**Calculated density of states near the Fermi level and defect formation energy for point defects in crystals that contain aluminium**

We start from 7 point defects in crystals that contain aluminium. For each of them the table gives the density of states near the Fermi level and defect formation energy, calculated at the PBEsol level with Quantum ESPRESSO.

| crystal | crystal structure | defect | DOS within 0.4 eV of the Fermi level (states/eV per atom) | defect formation energy (eV) |
|---|---|---|---|---|
| Al2CuRu | Cmmm | Al-on-Ru antisite (next to 8 Al, 3 Cu and 3 Ru), cell of 32 atoms | 0.30 | 1.782 |
| ScAlAg2 | Heusler | Al vacancy, cell of 31 atoms | 0.44 | 2.418 |
| TiTaAl6 | P4/mmm | Al vacancy (next to 8 Al and 4 Ti), cell of 31 atoms | 0.42 | 2.381 |
| AlMo3 | Pm-3n | C interstitial, cell of 33 atoms | 0.46 | 2.605 |
| AlNiCu | P3m1 | N interstitial, cell of 28 atoms | 0.57 | 0.559 |
| AlB2PN2 | Imm2 | N vacancy (next to 4 B), cell of 29 atoms | 0.21 | 4.138 |
| Al7Cu | C2/m | Cu-on-Al antisite (site 2 of 4), cell of 32 atoms | 0.38 | -0.134 |

Of the crystals in the table, the N vacancy in AlB2PN2 has the highest defect formation energy, 4.138 eV, and the Cu-on-Al antisite in Al7Cu has the lowest, -0.134 eV. The defect formation energy does not follow the density of states near the Fermi level in any recognisable way in this set. Averaged over the 3 crystals that contain copper, the defect formation energy is 0.736 eV. For the remaining crystals the average is 2.885 eV.

Each defect is neutral, and its energy is taken with the pure elements as the source and sink of atoms.